For 9 crystals that contain nickel, I calculated the bulk modulus and elastic constant C44 with r2SCAN as implemented in the unnamed code. The results are collected in the following table.

```
crystal             bulk modulus (GPa)  C44 (GPa)
Cd3Ni (Cu3Au type)                92.3       44.4
NbAl5Ni2 (I4/mmm)                148.7      114.0
NiRuSi4 (P4/mmm)                 170.3       81.7
Ni2AgSn (Heusler)                151.3       77.0
AlNi2Mo (Heusler)                215.5      109.7
TaAlNiCu (P4mm)                  182.2      127.1
Ni2AuSn (Heusler)                166.3       69.0
TaAlNiIr (P4mm)                  233.0      141.8
Ni8W (I4/mmm)                    244.7      144.9
```

In general, the bulk modulus is higher where the elastic constant C44 is higher, though not in every case. For NbAl5Ni2 and NiRuSi4, the trend is reversed: NbAl5Ni2 has the higher elastic constant C44 of the two (114.0 GPa and 81.7 GPa), but the bulk modulus of NbAl5Ni2 (148.7 GPa) is lower than that of NiRuSi4 (170.3 GPa). The lowest bulk modulus in this set is that of Cd3Ni (92.3 GPa), and the highest is that of Ni8W (244.7 GPa).